Crystals of space group P2 that contain silicon compared by lattice parameter a and formation energy

For 6 crystals of space group P2 that contain silicon, we calculated the lattice parameter a and formation energy with LDA, using SIESTA, and collect the results here. The mean atomic mass is not a calculated result but follows from the formula.

```
crystal     a (Å)  mean atomic mass (u)  formation energy (eV/atom)
Si10GeSn5  5.7514                  59.2                       0.117
Si4GeSn3   5.8283                  67.6                       0.126
TiTaVSi6   4.6174                  49.8                      -0.611
TiTaNbSi6  4.7053                  54.5                      -0.642
TiTaMoSi6  4.6589                  54.8                      -0.610
TiTaWSi6   4.6629                  64.6                      -0.564
```

As the lattice parameter a rises, the mean atomic mass mostly rises too, though not in every case. Compare Si10GeSn5 and TiTaWSi6: Si10GeSn5 has the larger lattice parameter a, 5.7514 Å against 4.6629 Å, yet its mean atomic mass of 59.2 u is lower than the 64.6 u found for TiTaWSi6.

TiTaVSi6 and TiTaWSi6 have nearly the same lattice parameter a (4.6174 Å and 4.6629 Å) but clearly different mean atomic masses (49.8 u and 64.6 u). The largest lattice parameter a in the table belongs to Si4GeSn3 (5.8283 Å), the smallest to TiTaVSi6 (4.6174 Å).